This file covers 9 crystals that contain yttrium. Their basal-plane product of resistivity and mean free path and Young's modulus are results of calculations with PBEsol in the unnamed plane-wave code, not measured values.

| crystal | basal-plane product of resistivity and mean free path (×10⁻¹⁶ Ω m²) | Young's modulus (GPa) |
|---|---|---|
| YGaAu (P6_3/mmc) | 20.340 | 134 |
| Y3Zn2Ag (P4/mmm) | 16.074 | 87 |
| YTiGa (P4/nmm) | 15.151 | 96 |
| YPd2Si2 (I4/mmm) | 14.477 | 155 |
| Y3Zn2Au (P4/mmm) | 13.962 | 93 |
| YAg2B2C (I4/mmm) | 13.667 | 144 |
| YHfN2 (R-3m) | 12.173 | 397 |
| YNi2Si2 (I4/mmm) | 11.313 | 192 |
| YC2 (P6/mmm) | 5.775 | 289 |

Within the table, the basal-plane product of resistivity and mean free path is largest for YGaAu, at 20.340 ×10⁻¹⁶ Ω m², and smallest for YC2, at 5.775 ×10⁻¹⁶ Ω m². The Young's modulus and the basal-plane product of resistivity and mean free path broadly move in opposite directions: where the Young's modulus is higher, the basal-plane product of resistivity and mean free path is usually smaller. One case that departs from this is YGaAu, whose Young's modulus of 134 GPa exceeds the 93 GPa of Y3Zn2Au, while its basal-plane product of resistivity and mean free path of 20.340 ×10⁻¹⁶ Ω m² is larger than the 13.962 ×10⁻¹⁶ Ω m² of Y3Zn2Au.